Table of change in volume per atom, distance to the site's neighbours and density of states near the Fermi level for point defects in crystals that contain carbon

Below are the change in volume per atom, distance to the site's neighbours and density of states near the Fermi level of 10 point defects in crystals that contain carbon. Each value was computed with PBEsol in GPAW.

<table>
<tr><th>crystal</th><th>crystal structure</th><th>defect</th><th>change in volume (%)</th><th>mean distance to neighbours (Å)</th><th>DOS within 0.4 eV of the Fermi level (states/eV per atom)</th></tr>
<tr><td>Ti2GeC</td><td>P6_3/mmc</td><td>25% Si</td><td>5.09</td><td>2.64</td><td>0.517</td></tr>
<tr><td>TaC</td><td>rock salt</td><td>Nb-doped, cell of 32 atoms</td><td>0.00</td><td>2.23</td><td>0.311</td></tr>
<tr><td>Zr3W3C5</td><td>Cm</td><td>11.1% Hf</td><td>-0.17</td><td>2.25</td><td>0.361</td></tr>
<tr><td>Nb2CN</td><td>Imm2</td><td>25% S</td><td>5.39</td><td>2.37</td><td>0.454</td></tr>
<tr><td>NbC</td><td>rock salt</td><td>W-doped, cell of 32 atoms</td><td>-0.50</td><td>2.20</td><td>0.363</td></tr>
<tr><td>Si4GeSn2C5</td><td>Cm</td><td>12.5% B</td><td>-3.30</td><td>1.74</td><td>0.079</td></tr>
<tr><td>Si2Ge3C</td><td>Cm</td><td>Bi-doped, cell of 36 atoms</td><td>2.13</td><td>2.30</td><td>0.142</td></tr>
<tr><td>Si2Ge5C</td><td>P3m1</td><td>5% In</td><td>1.18</td><td>2.16</td><td>0.137</td></tr>
<tr><td>Ta5NbC6</td><td>P2/m</td><td>16.7% P</td><td>7.46</td><td>2.45</td><td>0.394</td></tr>
<tr><td>Ge2PbC3</td><td>P3m1</td><td>Al-doped, cell of 24 atoms</td><td>-2.47</td><td>2.02</td><td>0.211</td></tr>
</table>

The distance to the site's neighbours ranges from 1.74 Å for Si4GeSn2C5 with 12.5% B to 2.64 Å for Ti2GeC with 25% Si. There is a general tendency for the distance to the site's neighbours to be larger where the change in volume per atom is larger. Si2Ge5C with 5% In and Zr3W3C5 with 11.1% Hf run against this tendency. Although the change in volume per atom of Si2Ge5C with 5% In is larger, 1.18 % as against -0.17 %, its distance to the site's neighbours (2.16 Å) is smaller than that of Zr3W3C5 with 11.1% Hf (2.25 Å).